# Calculated density of states near the Fermi level and Fermi velocity for crystals of two elements

Each of the 13 crystals of two elements in the table was calculated with revTPSS in VASP 6.6.1, and the columns give the density of states near the Fermi level and Fermi velocity that came out. We did not relax the structures with the same method. They had been relaxed with PBEsol before these calculations.

```
crystal,DOS within 0.2 eV of the Fermi level (states/eV per atom),mean Fermi velocity (×10⁵ m/s)
MoGe2 (I4/mmm),0.21,4.03
ZnSe (rock salt),0.23,4.90
Al3Pt (R-3m),0.28,7.22
NiSi2 (fluorite),0.31,6.40
TaPd3 (I4/mmm),0.35,5.40
TeSe (wurtzite),0.36,3.46
FePt (P4/mmm),0.62,5.35
LaPd (Cmcm),0.75,4.95
AgMo (Pmma),0.81,3.89
Fe3Ni (C2/m),0.88,2.79
FeNi3 (Cmmm),0.95,3.06
Nb3Zn (Pmm2),0.97,3.06
FePt (CsCl type),1.21,3.47
```

The density of states near the Fermi level and the Fermi velocity broadly run against each other here. Where the density of states near the Fermi level is higher, the Fermi velocity is mostly lower. An example that breaks the trend is TaPd3, which has a higher density of states near the Fermi level than MoGe2 (0.35 states/eV per atom and 0.21 states/eV per atom) but a Fermi velocity that is higher (5.40 ×10⁵ m/s and 4.03 ×10⁵ m/s).